Germanium-doped crystals: distance to the site's neighbours, change in volume per atom and maximum gap near the Fermi level

The distance to the site's neighbours, change in volume per atom and maximum gap near the Fermi level below are computed values. We got them with PBE+D3(BJ) in VASP 6.6.1, for 16 germanium-doped crystals.

| crystal | crystal structure | defect | mean distance to neighbours (Å) | change in volume (%) | max. gap near the Fermi level (eV) |
|---|---|---|---|---|---|
| AlAsSe2S2 | P-4 | Ge-doped, cell of 24 atoms | 2.3170 | -2.0 | 1.082 |
| Al3NO3 | R-3m | Ge-doped, cell of 28 atoms | 2.2544 | 7.6 | 0.619 |
| GaInS2 | R3m | Ge-doped, cell of 28 atoms | 2.5423 | 0.9 | 0.556 |
| Sb2TeSe2 | R-3m | Ge-doped, +3% biaxial strain in the (0001) plane, cell of 35 atoms | 2.9926 | -0.7 | 0.203 |
| BiSbS2I2 | Pmc2_1 | Ge-doped, cell of 24 atoms | 2.4158 | -1.2 | 1.319 |
| Bi2Sb2Te3S3 | R3m | Ge-doped, cell of 30 atoms | 2.8302 | -1.7 | 0.475 |
| Sb2Te2Se | R3m | Ge-doped, cell of 35 atoms | 2.9068 | -1.1 | 0.278 |
| SiO2 | I4/mcm | Ge-doped, cell of 24 atoms | 1.7974 | 1.3 | 4.170 |
| BiSCl | Pnma | Ge-doped, cell of 24 atoms | 2.6755 | -0.8 | 1.131 |
| Sn2SeS3 | P3m1 | Ge-doped, cell of 24 atoms | 2.5306 | -1.7 | 0.422 |
| Al3InO6 | R3 | Ge-doped, cell of 40 atoms | 1.9517 | 1.8 | 3.195 |
| GaS | P6_3/mmc | Ge-doped, −2.25% biaxial strain in the (0001) plane, cell of 32 atoms | 2.4186 | 0.0 | 0.925 |
| SbPO4 | P2_1/m | Ge-doped, cell of 24 atoms | 1.7704 | 0.6 | 3.453 |
| Bi2TeSe2 | R-3m | Ge-doped, cell of 35 atoms | 2.8982 | -1.6 | 0.534 |
| Al4TeSeS2 | P3m1 | Ge-doped, cell of 32 atoms | 2.6001 | -1.2 | 0.406 |
| Al4Te2SeS | P3m1 | Ge-doped, cell of 32 atoms | 2.5416 | -0.2 | 0.236 |

For the distance to the site's neighbours, the two ends are Ge-doped Sb2TeSe2 at 2.9926 Å and Ge-doped SbPO4 at 1.7704 Å. The distance to the site's neighbours and the maximum gap near the Fermi level mostly pull in opposite directions. The crystals with the larger distance to the site's neighbours tend to have the smaller maximum gap near the Fermi level. Here's an exception. The distance to the site's neighbours of Ge-doped Bi2TeSe2, 2.8982 Å, is larger than the 2.5416 Å of Ge-doped Al4Te2SeS. Even so, the maximum gap near the Fermi level of Ge-doped Bi2TeSe2 is larger: 0.534 eV, where Ge-doped Al4Te2SeS has 0.236 eV. Now group them. Crystals that contain oxygen: 4 of them, mean distance to the site's neighbours 1.9435 Å. All the others: mean distance to the site's neighbours 2.6391 Å.